## Computed Fermi velocities for crystals that contain silicon

This table collects calculated Fermi velocities for 14 crystals that contain silicon, obtained with LDA in GPAW 26.7.0. The mean atomic mass column is derived from the formula, not from the calculations.

\begin{tabular}{lrrr}
\hline
crystal & structure & mean Fermi velocity (×10⁵ m/s) & mean atomic mass (u) \\
\hline
SiC & Pmma & 7.4 & 20 \\
ZnSiN2 & P-6m2 & 5.3 & 30 \\
GeSiC2 & Pmm2 & 7.5 & 31 \\
CaSi2 & CdI2 type & 6.4 & 32 \\
VSi & Cmmm & 4.3 & 40 \\
FeSi & NiAs type & 3.3 & 42 \\
Ni2SiGe & Heusler & 6.6 & 55 \\
ZrSi & Cmmm & 5.2 & 60 \\
SiGe2Sn & P2 & 10.5 & 73 \\
Ru2SiGe & Heusler & 8.7 & 76 \\
LiPtSi & half-Heusler & 8.5 & 77 \\
HfSiGe2 & P-4m2 & 3.1 & 88 \\
HfTaSiC & R3m & 4.4 & 100 \\
WSi & CsCl type & 4.7 & 106 \\
\hline
\end{tabular}

In this set, the mean atomic mass does not follow the Fermi velocity in any clear way. The Fermi velocity ranges from 3.1 ×10⁵ m/s for HfSiGe2 to 10.5 ×10⁵ m/s for SiGe2Sn.